Below are 12 films with (110) faces that contain palladium with their density of states near the Fermi level and work function. Each value was computed in VASP 6.6.1 at the PBEsol level. Before these calculations, the geometries were relaxed with PBE.

```
crystal        crystal structure    film  DOS within 0.2 eV of the Fermi level (states/eV per atom)  work function (eV)
NiPdSiGe(110)               Pmm2   9.4 Å                                                      0.285               4.765
Ti2ZnPd(110)                P4mm   9.0 Å                                                      0.809               4.404
HfPd2(110)                I4/mmm  12.1 Å                                                      0.547               4.300
Pd(110)                      fcc   9.8 Å                                                      2.384               5.016
LiMgHgPd(110)              F-43m   6.9 Å                                                      0.503               3.982
Ni2PdPt(110)                Pmmm   8.7 Å                                                      1.693               5.307
NiPdSi(110)         half-Heusler   3.9 Å                                                      0.475               5.023
HfPdBi(110)                 I4mm  14.3 Å                                                      0.727               4.046
MnAlNiPd(110)               P4mm   8.3 Å                                                      0.472               4.674
ScZnAlPd(110)              F-43m   9.0 Å                                                      0.619               4.127
PdIr(110)                 P4/mmm   7.8 Å                                                      1.429               5.365
PdPtSi(110)         half-Heusler   8.1 Å                                                      0.465               5.077
```

In this set, the density of states near the Fermi level does not follow the work function. Of all entries, PdIr(110) shows the largest work function, 5.365 eV. At the other end is LiMgHgPd(110), with 3.982 eV.